### Calculated mean nearest-neighbour distance, net spin moment per atom and density of crystals of space group P3m1

Ran 10 crystals of space group P3m1 in VASP 6.6.1 with PBEsol. The table lists the resulting mean nearest-neighbour distance, net spin moment per atom and density.

```
crystal    mean nearest-neighbour distance (Å)  net moment per atom (μB)  density (g/cm³)
MnFePd                                    2.57                      2.17             9.04
EuInCdSb2                                 2.99                      1.38             7.09
Co2PtRh                                   2.53                      1.05            13.65
MgCoO2                                    1.95                      0.74             4.16
NbCo3Ru2                                  2.50                      0.52            10.40
InCoCuAg                                  2.57                      0.37             8.79
HfCrC                                     2.08                      0.21            10.70
Zn5NiO6                                   1.96                      0.17             5.69
MgCdCu2O4                                 2.00                      0.05             5.67
TiAlN2                                    1.92                      0.04             3.81
```

Trend: larger net spin moment per atom, larger mean nearest-neighbour distance. It holds for most rows, not all. MgCoO2 is an exception with respect to HfCrC. Its net spin moment per atom is larger (0.74 μB against 0.21 μB), but its mean nearest-neighbour distance is smaller (1.95 Å against 2.08 Å).